# Minimum direct gaps in a set of crystals of space group Cmc2_1

Below are the minimum direct gaps of 10 crystals of space group Cmc2_1. We calculated them with PBE, using SIESTA. The structures were relaxed beforehand with PBEsol. One column is different: the mean atomic mass is taken from the formula, not from the calculations.

| crystal | minimum direct gap (eV) | mean atomic mass (u) |
|---|---|---|
| ScIn2N3 | 1.86 | 53 |
| In2BN3 | 1.42 | 47 |
| B3P2N | 1.90 | 18 |
| Ga3P2N | 1.77 | 48 |
| Ba2YGaS5 | 1.67 | 66 |
| Al3P2N | 2.08 | 26 |
| HfGeTe4 | 0.30 | 127 |
| In3P2N | 0.42 | 70 |
| AlB2N3 | 4.41 | 15 |
| GaIn2N3 | 0.44 | 57 |

Here minimum direct gap and mean atomic mass mostly move in opposite directions. A larger minimum direct gap usually comes with a lower mean atomic mass. Compare ScIn2N3 and In2BN3. ScIn2N3 has the larger minimum direct gap, 1.86 eV against 1.42 eV. But its mean atomic mass, 53 u, is higher than the 47 u of In2BN3. Take the averages. The 3 crystals that contain boron come to 2.58 eV in minimum direct gap, and the rest to 1.22 eV.